## Crystals of space group P-42m and their Poisson's ratio, lattice parameter c, minimum optical phonon frequency and density

This table presents the Poisson's ratio, lattice parameter c, minimum optical phonon frequency and density of 8 crystals of space group P-42m. The values were computed with PBE using the unnamed plane-wave code.

| crystal | Poisson's ratio | c (Å) | min. optical phonon at Γ (cm⁻¹) | density (g/cm³) |
|---|---|---|---|---|
| Y2ScAlN4 | 0.368 | 4.88 | 135 | 4.2 |
| ScAlB2N4 | 0.350 | 4.36 | 250 | 3.4 |
| Sc2HgS4 | 0.329 | 5.71 | 41 | 3.7 |
| ScAlIn2N4 | 0.319 | 4.77 | 117 | 5.2 |
| ScAlGa2N4 | 0.303 | 4.56 | 180 | 4.6 |
| Ga2HgS4 | 0.280 | 5.92 | 47 | 4.7 |
| In2HgS4 | 0.277 | 5.91 | 42 | 4.9 |
| GeSnC6 | 0.198 | 4.46 | 205 | 5.7 |

The Poisson's ratio is highest for Y2ScAlN4, with 0.368, and lowest for GeSnC6, with 0.198. As a rule, those crystals whose density is higher have a Poisson's ratio that is lower. Not every pair follows the trend. ScAlIn2N4, whose density is higher than that of Ga2HgS4 (5.2 g/cm³ versus 4.7 g/cm³), has a Poisson's ratio of 0.319, which is higher than the 0.280 found for Ga2HgS4. A mean Poisson's ratio of 0.334 is found for the 5 entries that contain scandium, against 0.252 for the rest of the table.